### Calculated Fermi velocity and lattice parameter c for crystals of the NiAs type

Let's look at 7 crystals of the NiAs type. We use VASP with LDA to calculate their Fermi velocity and lattice parameter c, and the table sums them up.

```
crystal  mean Fermi velocity (×10⁵ m/s)   c (Å)
NbP                                 3.6  6.6868
NiSn                                7.1  4.9847
FeSi                                3.3  6.9022
MoP                                 6.1  6.3771
MoAs                                5.3  6.6750
PtBi                                9.1  5.4650
NbAs                                2.6  6.9547
```

Of all these crystals, NiSn shows the smallest lattice parameter c at 4.9847 Å, while NbAs reaches 6.9547 Å, the largest lattice parameter c here. The table shows a clear tendency. Crystals whose lattice parameter c is larger mostly have a Fermi velocity that is lower. PtBi breaks this: its lattice parameter c is 5.4650 Å against 4.9847 Å for NiSn, so it has the larger lattice parameter c, yet its Fermi velocity of 9.1 ×10⁵ m/s is higher than the 7.1 ×10⁵ m/s of NiSn.